The table lists the density of states near the Fermi level, surface energy and mean nearest-neighbour distance of 11 films with (010) faces, calculated with PBE in Quantum ESPRESSO 7.5.

```
crystal	crystal structure	film	DOS within 0.2 eV of the Fermi level (states/eV per atom)	surface energy (J/m²)	mean nearest-neighbour distance (Å)
VBiN2F2(010)	Cmmm	7.5 Å	0.463	0.102	2.0060
Ta2NbV2C5(010)	Immm	4.4 Å	0.459	1.521	2.0903
Zr3Ti2VC6(010)	C2/m	4.8 Å	0.563	3.234	2.1521
CoNiSiGe(010)	Pmn2_1	15.9 Å	0.666	2.060	2.3145
NiPtSiGe(010)	P2_1/m	5.3 Å	0.517	1.389	2.3284
CoAuSi2(010)	Pmn2_1	5.5 Å	0.757	1.253	2.3314
Pt2SiGe(010)	P2_1/m	5.5 Å	0.471	1.228	2.4235
VNiPt(010)	Imm2	7.3 Å	1.298	2.721	2.5073
YNbSi4(010)	Amm2	5.5 Å	0.755	1.639	2.5726
PtRu2(010)	Immm	5.7 Å	1.469	2.780	2.6430
NbW2Mo2(010)	Cm	9.0 Å	0.804	2.912	2.6788
```

Where the density of states near the Fermi level is higher, the mean nearest-neighbour distance is usually larger too. One departure from the trend concerns CoNiSiGe(010) and Pt2SiGe(010). The density of states near the Fermi level is 0.666 states/eV per atom for CoNiSiGe(010) and 0.471 states/eV per atom for Pt2SiGe(010), while the mean nearest-neighbour distance is 2.3145 Å and 2.4235 Å respectively, so the mean nearest-neighbour distance of CoNiSiGe(010) is smaller. The mean nearest-neighbour distance ranges from 2.0060 Å for VBiN2F2(010) to 2.6788 Å for NbW2Mo2(010).